### Lattice parameter a and maximum atomic spin moment of crystals of the CsCl type

Below are the lattice parameter a and maximum atomic spin moment for 6 crystals of the CsCl type. All values come from TPSS calculations that I ran in VASP 6.6.1.

```
crystal  a (Å)  max. spin moment of an atom (μB)
MnCo     2.827                              2.80
FeCo     2.817                              2.77
CoRu     2.907                              1.47
TiCo     2.960                              1.00
IrRu     3.080                              0.96
TiAu     3.252                              0.74
```

I see a tendency for the maximum atomic spin moment to run against the lattice parameter a: where the lattice parameter a is larger, the maximum atomic spin moment is mostly smaller. An example against the trend: MnCo has a larger lattice parameter a than FeCo, 2.827 Å compared with 2.817 Å, and still a larger maximum atomic spin moment, 2.80 μB compared with 2.77 μB. TiAu has the largest lattice parameter a in the table, at 3.252 Å, and FeCo the smallest lattice parameter a, at 2.817 Å.